The table lists the density and volume per atom of 11 crystals that contain oxygen, calculated with PET-MAD-S 1.6 in UPET. No calculation is needed for the mean atomic mass, which is fixed by the formula.

```
crystal     structure  density (g/cm³)  volume per atom (Å³)  mean atomic mass (u)
Na2TaNO6          R32              3.9                  14.3                    34
Sr2MgGe2O7    P-42_1m              4.3                  14.8                    38
LaYO3           P-3m1              6.1                  14.9                    55
Zr2HfTiO8          P1              6.5                  11.4                    45
CuO          P4_2/mnm              5.6                  11.8                    40
Sr2MgWO6        Fm-3m              6.4                  12.4                    48
CsRe2BiO8       P-3m1              5.2                  22.6                    70
Hf3GeO8          Pmm2              9.3                  11.0                    61
HfSiO4          P-4m2              7.2                  10.5                    45
W2S3O3           Fmmm              5.6                  18.8                    64
WSO6              R-3              6.5                   9.9                    39
```

Across the table, Hf3GeO8 is at the top end of the density range with 9.3 g/cm³, and Na2TaNO6 is at the bottom end with 3.9 g/cm³. Crystals with a larger volume per atom tend to have a lower density, though not without exception. W2S3O3 is an exception to this: its volume per atom is larger than that of Na2TaNO6 (18.8 Å³ against 14.3 Å³), yet its density is higher (5.6 g/cm³ against 3.9 g/cm³). The mean atomic mass explains why W2S3O3 is the denser of the two despite its larger volume per atom: 64 u for W2S3O3, compared with 34 u for Na2TaNO6.